Computed maximum atomic spin moment and volume per atom of selected crystals of space group Cm

Calculations with PBE+U in VASP provided the maximum atomic spin moment and volume per atom of the 16 crystals of space group Cm in the table. Unlike the other columns, the mean atomic mass was derived from the formula.

```json
[
  {"crystal": "SrMg3Ni2O6", "max. spin moment of an atom (μB)": 1.76, "volume per atom (Å³)": 10.87, "mean atomic mass (u)": 31.16},
  {"crystal": "Mg3Cr8FeO16", "max. spin moment of an atom (μB)": 3.71, "volume per atom (Å³)": 10.92, "mean atomic mass (u)": 28.60},
  {"crystal": "Co4B3BiO10", "max. spin moment of an atom (μB)": 2.74, "volume per atom (Å³)": 11.17, "mean atomic mass (u)": 35.40},
  {"crystal": "Ca4VCr2O10", "max. spin moment of an atom (μB)": 2.48, "volume per atom (Å³)": 11.80, "mean atomic mass (u)": 27.96},
  {"crystal": "Mn3BPO7", "max. spin moment of an atom (μB)": 4.64, "volume per atom (Å³)": 12.38, "mean atomic mass (u)": 26.55},
  {"crystal": "Mn3GaInO6", "max. spin moment of an atom (μB)": 4.56, "volume per atom (Å³)": 13.13, "mean atomic mass (u)": 40.49},
  {"crystal": "Rb2Cr4O7", "max. spin moment of an atom (μB)": 3.07, "volume per atom (Å³)": 13.27, "mean atomic mass (u)": 37.76},
  {"crystal": "Ta2CrO7", "max. spin moment of an atom (μB)": 2.79, "volume per atom (Å³)": 13.52, "mean atomic mass (u)": 52.59},
  {"crystal": "KFeSn3O8", "max. spin moment of an atom (μB)": 4.30, "volume per atom (Å³)": 13.80, "mean atomic mass (u)": 44.54},
  {"crystal": "CsNiSn3O8", "max. spin moment of an atom (μB)": 1.50, "volume per atom (Å³)": 14.05, "mean atomic mass (u)": 51.98},
  {"crystal": "V6Fe4Cu2O17", "max. spin moment of an atom (μB)": 3.70, "volume per atom (Å³)": 14.61, "mean atomic mass (u)": 32.00},
  {"crystal": "Ba4Mg3NiF16", "max. spin moment of an atom (μB)": 1.84, "volume per atom (Å³)": 15.14, "mean atomic mass (u)": 41.04},
  {"crystal": "Nb4Mn3O13", "max. spin moment of an atom (μB)": 4.57, "volume per atom (Å³)": 15.29, "mean atomic mass (u)": 37.22},
  {"crystal": "Ba6CoRu2O12", "max. spin moment of an atom (μB)": 2.69, "volume per atom (Å³)": 15.75, "mean atomic mass (u)": 60.81},
  {"crystal": "MnCdS2", "max. spin moment of an atom (μB)": 4.55, "volume per atom (Å³)": 24.62, "mean atomic mass (u)": 57.87},
  {"crystal": "Cs5RbFe2O5", "max. spin moment of an atom (μB)": 3.66, "volume per atom (Å³)": 27.05, "mean atomic mass (u)": 72.44}
]
```

The largest maximum atomic spin moment in the table is found for Mn3BPO7, with 4.64 μB. The smallest maximum atomic spin moment is that of CsNiSn3O8, with 1.50 μB. The maximum atomic spin moment and the volume per atom show no systematic relation here. For the 3 crystals that contain nickel, the mean maximum atomic spin moment is 1.70 μB. For the remaining crystals it is 3.65 μB.

Calculations of this kind do not establish whether all of these crystals can be synthesized. Some of them exist only as computed structures.